Calculated density of states near the Fermi level, maximum zone-centre phonon frequency without LO shift, density and minimum optical phonon frequency for crystals of space group P4/mmm

All values in this table were calculated with PBEsol, using Quantum ESPRESSO. It covers the density of states near the Fermi level, maximum zone-centre phonon frequency without LO shift, density and minimum optical phonon frequency of 7 crystals of space group P4/mmm.

\begin{tabular}{lrrrr}
\hline
crystal & DOS within 0.2 eV of the Fermi level (states/eV per atom) & max. phonon at Γ, no LO shift (cm⁻¹) & density (g/cm³) & min. optical phonon at Γ (cm⁻¹) \\
\hline
TaNbIr2 & 0.77 & 224.7 & 17.56 & 91.4 \\
NiCu2Hg & 0.31 & 225.1 & 12.24 & 105.6 \\
ZrTaC2 & 0.28 & 640.9 & 10.49 & 196.5 \\
ZnNiCu2 & 0.28 & 267.5 & 9.18 & 171.9 \\
TiAl2Ru3 & 0.66 & 344.8 & 8.30 & 121.4 \\
Al4Ni5Cu & 0.46 & 369.5 & 6.70 & 97.1 \\
KCu4S3 & 0.46 & 299.1 & 4.87 & 65.3 \\
\hline
\end{tabular}

Crystals with a higher density of states near the Fermi level generally had a lower minimum optical phonon frequency. The trend did not hold for TiAl2Ru3 compared with Al4Ni5Cu. Although TiAl2Ru3 had the higher density of states near the Fermi level (0.66 states/eV per atom versus 0.46 states/eV per atom), its minimum optical phonon frequency (121.4 cm⁻¹) was higher than that of Al4Ni5Cu (97.1 cm⁻¹). The mean density of states near the Fermi level was 0.38 states/eV per atom among the 4 crystals that contain copper and 0.57 states/eV per atom among the rest.